# Computed band gap, electron affinity and ionisation energy for films with (10-10) faces

The table below lists the band gap, electron affinity and ionisation energy of 16 films with (10-10) faces, all calculated with PBE in GPAW 26.7.0. All calculations start from crystal structures relaxed with PBEsol.

```
crystal           crystal structure                     film  band gap (eV)  electron affinity (eV)  ionisation energy (eV)
CdSe(10-10)                       –  15 Å, Se at the surface          1.067                   4.581                   5.648
ScGa2InO6(10-10)              P-3m1                   11.5 Å          1.894                   4.572                   6.466
ZnTe(10-10)                  P6_422                   13.5 Å          0.869                   4.038                   4.906
AlP(10-10)                 wurtzite                    6.7 Å          1.813                   3.951                   5.763
NaSnSb(10-10)                P6_3mc                    3.7 Å          0.574                   3.940                   4.513
PbSnS2(10-10)                  R-3m                    8.3 Å          0.460                   3.926                   4.386
GaAs(10-10)                wurtzite                   13.8 Å          0.933                   3.920                   4.852
InSb(10-10)                wurtzite                   15.9 Å          0.479                   3.870                   4.349
Ga3As2P(10-10)               P6_3mc                    6.8 Å          1.137                   3.852                   4.988
ZnSe(10-10)                wurtzite                   10.4 Å          1.813                   3.838                   5.651
CdTe(10-10)                wurtzite                    4.0 Å          1.981                   3.235                   5.216
SiC(10-10)                 wurtzite         13.3 Å, H-capped          2.708                   2.135                   4.843
Li3N(10-10)                  P6/mmm                    9.4 Å          0.894                   1.896                   2.790
BaNaP(10-10)                  P-62m                   13.6 Å          0.596                   1.776                   2.372
Sr2MgH6(10-10)                P-3m1                   14.1 Å          1.621                   1.154                   2.775
BeO(10-10)                 wurtzite                    9.3 Å          6.471                   0.350                   6.822
```

The band gap and the ionisation energy mostly go up together in this table: a larger band gap usually comes with a higher ionisation energy. Not every crystal fits, though. SiC(10-10) has a larger band gap than CdSe(10-10) (2.708 eV against 1.067 eV), yet a lower ionisation energy (4.843 eV against 5.648 eV).